## Results for point defects in crystals that contain nitrogen: maximum gap near the Fermi level and maximum atomic spin moment

Here you'll find 14 point defects in crystals that contain nitrogen. For each, the maximum gap near the Fermi level and maximum atomic spin moment were calculated with HSE06 in VASP. The crystal structures were relaxed with PBEsol before these calculations.

```
crystal    crystal structure                                                              defect  max. gap near the Fermi level (eV)  max. spin moment of an atom (μB)
BN                  wurtzite                                          Zn-doped, cell of 36 atoms                               5.694                              0.16
Mg2SiGeN4               P2_1                                          Al-doped, cell of 32 atoms                               4.209                              0.28
AlBN2                   P3m1  Mg-doped, −2% biaxial strain in the (0001) plane, cell of 32 atoms                               4.152                              0.24
Al5GaN6                 P31m                                                            6.67% Cd                               3.769                              0.18
LiH2N                    I-4                                         N vacancy, cell of 31 atoms                               3.451                              0.07
Mg2SiSnN4                I-4                                 Mg-on-Si antisite, cell of 40 atoms                               2.421                              0.29
BeSiN2                 I-42d                                           C-doped, cell of 32 atoms                               2.024                              0.35
Si3Ge3N8                  Pm                                                            6.25% Se                               1.822                              0.31
AgCSN                   C2/c                                          Bi-doped, cell of 32 atoms                               1.744                              0.32
Si2GeN4                 Imma                                           C-doped, cell of 28 atoms                               1.515                              0.32
GaN                 wurtzite                                          Se-doped, cell of 36 atoms                               1.356                              0.33
Y2ScAlN4                 R3m                                           C-doped, cell of 32 atoms                               0.832                              0.31
AlSnHN2                P-6m2                                 Al-on-Sn antisite, cell of 30 atoms                               0.674                              0.12
Al3InAs3N                 Cm                   In-on-As antisite (site 1 of 2), cell of 32 atoms                               0.550                              0.00
```

There is no clear connection between the maximum gap near the Fermi level and the maximum atomic spin moment for these crystals. At 5.694 eV, the maximum gap near the Fermi level of Zn-doped BN is the largest maximum gap near the Fermi level here. The smallest maximum gap near the Fermi level is that of the In-on-As antisite in Al3InAs3N, at 0.550 eV.